## Crystals of space group I4/mmm: density, formation energy and volume per atom

For 14 crystals of space group I4/mmm, density, formation energy and volume per atom were calculated with PBE using VASP and are tabulated below. The mean atomic mass column comes from the formula alone. With PBE, volumes usually come out a little above measured ones and densities a little below.

| crystal | density (g/cm³) | mean atomic mass (u) | formation energy (eV/atom) | volume per atom (Å³) |
|---|---|---|---|---|
| HfBe12 | 4.09 | 22.0 | −0.1513 | 8.95 |
| Zr2TiO6 | 5.67 | 36.3 | −3.1511 | 10.62 |
| TiAl2Co | 4.79 | 40.2 | −0.2985 | 13.92 |
| Sr4TaNbAl2O12 | 5.84 | 43.5 | −3.0014 | 12.36 |
| Zr3NbN4 | 7.44 | 52.8 | −1.5630 | 11.79 |
| LaFe2Si2 | 6.25 | 61.4 | −0.6160 | 16.30 |
| LaFe2P2 | 6.53 | 62.5 | −1.0045 | 15.91 |
| La2SnO4 | 6.33 | 65.8 | −2.2706 | 17.25 |
| CrHg2O4 | 9.40 | 73.9 | −0.7667 | 13.05 |
| SrLi2Ta2Se7 | 5.91 | 84.7 | −0.8888 | 23.80 |
| AgAs2 | 6.67 | 85.9 | 0.2448 | 21.38 |
| Sn3PbTe2Se2 | 6.51 | 122.1 | −0.3515 | 31.12 |
| WMo2 | 13.06 | 125.2 | −0.0057 | 15.93 |
| TaCo2W2 | 15.45 | 133.3 | 0.0862 | 14.33 |

At 31.12 Å³, the volume per atom of Sn3PbTe2Se2 is the largest volume per atom in the table. At 8.95 Å³, that of HfBe12 is the smallest volume per atom. In most cases a crystal with a higher mean atomic mass also has a larger volume per atom. The trend does not hold for TaCo2W2 and La2SnO4. TaCo2W2 has the higher mean atomic mass, 133.3 u against 65.8 u, but its volume per atom is smaller, 14.33 Å³ against 17.25 Å³.